We look at 10 crystals of space group Fm-3m that contain oxygen. The table gives their lattice parameter a, Debye temperature, formation energy and longitudinal speed of sound. The values were calculated in SevenNet with SevenNet-0+D3(BJ).

| crystal | a (Å) | elastic Debye temperature (K) | formation energy (eV/atom) | longitudinal speed of sound (km/s) |
|---|---|---|---|---|
| Ba2TiPbO6 | 8.3081 | 434.60 | -2.52 | 5.49 |
| SrTi2PbO6 | 7.8609 | 547.02 | -2.83 | 6.73 |
| NaTi2BiO6 | 7.7287 | 549.65 | -2.45 | 6.97 |
| NaScTi2O6 | 7.6340 | 737.94 | -2.80 | 9.22 |
| Ba2TaAsO6 | 8.3266 | 402.66 | -2.55 | 5.79 |
| Ba2ScNbO6 | 8.2802 | 516.74 | -3.20 | 6.60 |
| Ba2TaAlO6 | 8.0071 | 485.11 | -3.13 | 6.09 |
| BaSrZr2O6 | 8.4089 | 539.83 | -3.33 | 7.07 |
| NaCeTi2O6 | 7.7328 | 628.32 | -3.04 | 7.82 |
| Ba2NbAlO6 | 8.0234 | 523.15 | -3.01 | 6.58 |

The longitudinal speed of sound and the Debye temperature mostly rise together. A crystal with a higher longitudinal speed of sound usually has a higher Debye temperature. The trend has exceptions. One is Ba2TaAsO6. Its longitudinal speed of sound is 5.79 km/s, above the 5.49 km/s of Ba2TiPbO6. But its Debye temperature, 402.66 K, is lower than the 434.60 K of Ba2TiPbO6. On average, the longitudinal speed of sound is 8.00 km/s for the crystals that contain sodium, of which there are 3. It is 6.34 km/s for the rest.